Exercise on crystals of two elements: bulk modulus and elastic constant C13

For this exercise we calculated the bulk modulus and elastic constant C13 of 11 crystals of two elements with PET-OMat-S, using UPET 0.3.1, and collected the results in the table. The column with the mean atomic mass comes straight from the formula, not from the calculations.

| crystal | structure | bulk modulus (GPa) | C13 (GPa) | mean atomic mass (u) |
|---|---|---|---|---|
| Ir5B4 | P6_3/mmc | 294 | 237 | 112 |
| ZrO2 | rutile | 195 | 137 | 41 |
| Ti3Co | P4/mmm | 128 | 96 | 51 |
| ZrAs | P6_3/mmc | 115 | 92 | 83 |
| FeSe | NiAs type | 103 | 79 | 67 |
| Fe11Ni | P-6m2 | 163 | 65 | 56 |
| Al7Co | P-6m2 | 83 | 58 | 31 |
| Ge3C | P6_3mc | 81 | 53 | 57 |
| Lu5Sn3 | P6_3/mcm | 70 | 34 | 154 |
| CaGe2 | R-3m | 49 | 26 | 62 |
| NaGe5 | P-42_1m | 46 | 22 | 64 |

The bulk modulus ranges from 46 GPa for NaGe5 to 294 GPa for Ir5B4. Crystals with a higher bulk modulus mostly have a higher elastic constant C13 as well, although this is a tendency rather than a strict rule. Fe11Ni and ZrAs go against this. The bulk modulus is higher for Fe11Ni (163 GPa) than for ZrAs (115 GPa), whereas the elastic constant C13 of Fe11Ni, 65 GPa, is lower than that of ZrAs, 92 GPa. If we take only the 3 crystals that contain germanium, we find a mean bulk modulus of 59 GPa, compared with 144 GPa for all others.